**Calculated volume per atom, effective hole mass and band gap of crystals of space group Cc**

For 9 crystals of space group Cc, we collect here the volume per atom, effective hole mass and band gap as calculated with PBE using VASP.

| crystal | volume per atom (Å³) | hole mass (mₑ) | band gap (eV) |
|---|---|---|---|
| Al4As3P | 22.8 | 0.255 | 1.47 |
| Al2GaP3 | 20.9 | 0.301 | 1.66 |
| Al3AsP2 | 21.7 | 0.312 | 1.54 |
| AlGaInN3 | 12.6 | 0.443 | 1.57 |
| Cu3I2Br | 26.5 | 0.457 | 0.89 |
| HfAu2S3 | 28.8 | 1.102 | 2.15 |
| Hf2N2O | 12.7 | 1.105 | 2.42 |
| GaSbSe3 | 29.3 | 1.188 | 1.11 |
| Mg2SiGeO6 | 11.7 | 4.075 | 3.45 |

In this set the band gap and the volume per atom pull in opposite directions: where the band gap is larger, the volume per atom is mostly smaller. HfAu2S3 does not fit this tendency: its band gap is larger than that of Al3AsP2 (2.15 eV against 1.54 eV), yet its volume per atom is larger (28.8 Å³ against 21.7 Å³).